The values in the following table are electron affinity, minimum direct gap and ionisation energy for 11 films with (001) faces, all computed with r2SCAN in VASP 6.6.1. All structures had first been relaxed using PBE.

| crystal | crystal structure | film | electron affinity (eV) | minimum direct gap (eV) | ionisation energy (eV) |
|---|---|---|---|---|---|
| Si(001) | C2/m | 17.4 Å, H-capped | 4.02 | 1.3 | 5.0 |
| SiO2(001) | P4_32_12 | 8.8 Å | 4.30 | 4.2 | 8.4 |
| LuN(001) | rock salt | 14.3 Å | 2.87 | 0.6 | 3.5 |
| PbTe(001) | rock salt | 19.7 Å | 3.50 | 1.3 | 4.8 |
| MgO(001) | Pm-3n | 9.4 Å | 3.41 | 1.1 | 4.5 |
| GeSnO4(001) | P2/c | 7.6 Å | 6.46 | 1.2 | 7.7 |
| Si3Ge(001) | C2/m | 6.7 Å, H-capped | 3.44 | 2.0 | 5.3 |
| TaNO(001) | P2_1/c | 10.3 Å | 5.03 | 2.2 | 7.2 |
| ScN(001) | – | 14 Å, Sc at the surface | 3.38 | 0.3 | 3.7 |
| PbSe(001) | rock salt | 15.5 Å | 3.65 | 1.0 | 4.7 |
| AgCl(001) | rock salt | 16.8 Å | 4.22 | 2.7 | 5.8 |

The minimum direct gap is largest for SiO2(001), with 4.2 eV, and smallest for ScN(001), with 0.3 eV. Broadly, a larger minimum direct gap comes with a higher ionisation energy in this table, although the pattern is not strict. Compare Si3Ge(001) and GeSnO4(001): minimum direct gap 2.0 eV and 1.2 eV, ionisation energy 5.3 eV and 7.7 eV. Here the crystal with the larger minimum direct gap has the lower ionisation energy, against the trend. Averaged over the 3 crystals that contain silicon, the minimum direct gap is 2.5 eV. For the rest it is 1.3 eV.